This page collects calculated minimum direct gap, mean nearest-neighbour distance and surface energy for 9 films with (010) faces. The calculations used r2SCAN as implemented in the unnamed code.

| crystal | crystal structure | film | minimum direct gap (eV) | mean nearest-neighbour distance (Å) | surface energy (J/m²) |
|---|---|---|---|---|---|
| SnSiO4(010) | Cmmm | 15.9 Å | 2.3 | 1.839 | 1.5 |
| SrSnS2(010) | P2_1/c | 11.7 Å | 2.1 | 2.680 | 0.3 |
| Li3AlGa2Se3S3(010) | Cm | 5.5 Å | 2.0 | 2.354 | 0.5 |
| SrW2O6(010) | C2/m | 8.8 Å | 2.0 | 1.917 | 1.0 |
| ZnCdTe2(010) | Cm | 11.1 Å | 1.9 | 2.666 | 0.3 |
| Al6SbAs3P2(010) | Cm | 12.1 Å | 1.8 | 2.396 | 0.8 |
| Sc2InN3(010) | Immm | 6.9 Å | 1.8 | 2.230 | 1.2 |
| YSc2N3(010) | C2/m | 9.9 Å | 1.2 | 2.144 | 2.3 |
| HgP4(010) | P2_1/c | 7.8 Å | 0.8 | 2.266 | 0.8 |

Across the table the minimum direct gap ranges from 0.8 eV for HgP4(010) to 2.3 eV for SnSiO4(010). In this set, the surface energy does not follow the minimum direct gap in any clear way.